**Table of band gap and volume per atom for crystals that contain aluminium**

The table below lists the band gap and volume per atom of 19 crystals that contain aluminium, all calculated with rSCAN in GPAW.

```
crystal     structure  band gap (eV)  volume per atom (Å³)
AlB2N3          I-4m2           3.84                 7.251
Al4AsP3         I-42m           1.74                21.046
AlN           WC type           0.68                 8.783
LiAl2Rh       Heusler           0.00                13.542
YAlN2          P4/mmm           0.92                12.004
TiAlWMo          P4mm           0.00                15.691
AlGa2SbAs2      I-4m2           0.72                24.758
TaAl           P4/mmm           0.00                16.588
Nb3Al           Pm-3n           0.00                17.320
ScAlN2           P3m1           3.62                12.290
SrAl2B2O7         R32           5.26                13.957
GaAlAs2         P-4m2           1.45                22.904
AlRh        CsCl type           0.00                13.320
LaAl6           Pm-3m           0.00                31.397
GaAlSb2         P-4m2           0.75                29.053
AlBN2             R3m           3.79                 8.180
LiAlS2          I-42d           4.00                19.758
AlIr        CsCl type           0.00                13.443
TaAl          WC type           0.00                17.058
```

We looked for a trend between the band gap and the volume per atom here and found none worth stating. Averaged over the 3 crystals that contain boron, the band gap is 4.30 eV. For the remaining crystals the average is 0.87 eV.